### Calculated formation energy and mean nearest-neighbour distance of crystals of space group P6_3/mmc

This table holds 11 crystals of space group P6_3/mmc. Its columns give the formation energy and mean nearest-neighbour distance. All values came from PET-OMAD-S calculations in UPET.

| crystal | formation energy (eV/atom) | mean nearest-neighbour distance (Å) |
|---|---|---|
| YAl3C3 | -0.33 | 2.10 |
| Zr3Al | -0.29 | 2.99 |
| MgZn | -0.08 | 2.74 |
| V2AlC | -0.58 | 2.18 |
| OsSi | 0.47 | 2.34 |
| La2Tl | -0.37 | 3.30 |
| TiZn2 | -0.21 | 2.58 |
| Ga2Re | 0.29 | 2.49 |
| Li2AgP | -0.51 | 2.49 |
| Mg2PtPb | -0.36 | 2.70 |
| MgSn3 | -0.07 | 3.23 |

The highest formation energy belonged to OsSi. It came to 0.47 eV/atom. The lowest belonged to V2AlC, at -0.58 eV/atom. No clear pattern connected formation energy with mean nearest-neighbour distance among these crystals. The 3 crystals that contain aluminium had a mean formation energy of -0.40 eV/atom. The others averaged -0.11 eV/atom.